For 13 crystals of space group C2/m, the minimum direct gap and effective hole mass were calculated with GLLB-SC using GPAW 26.7.0, and the results are gathered in the following table. The crystal structures used in these calculations had previously been relaxed with PBE.

| crystal | minimum direct gap (eV) | hole mass (mₑ) |
|---|---|---|
| TiZnTl2S4 | 1.05 | 0.63 |
| SiGe | 1.08 | 0.15 |
| Mg6ZnSnSe8 | 1.97 | 0.62 |
| Mg3Zn2Cd3S8 | 2.03 | 0.61 |
| GePbI4 | 2.58 | 0.77 |
| Sc2GaN3 | 2.65 | 0.66 |
| Sc3InN4 | 2.86 | 0.70 |
| Mg3Zn2Be3S8 | 3.21 | 0.84 |
| HfTi3O8 | 3.90 | 3.21 |
| Ti3Bi4O12 | 4.15 | 1.77 |
| MgV2O6 | 4.17 | 3.12 |
| TiO2 | 5.08 | 4.16 |
| Al2O3 | 8.02 | 5.71 |

There is a general tendency for the effective hole mass to increase along with the minimum direct gap: a larger minimum direct gap usually goes together with a larger effective hole mass. Mg3Zn2Cd3S8 runs against this tendency: its minimum direct gap of 2.03 eV is larger than that of TiZnTl2S4 (1.05 eV), yet its effective hole mass, 0.61 mₑ, is smaller than the 0.63 mₑ found for TiZnTl2S4.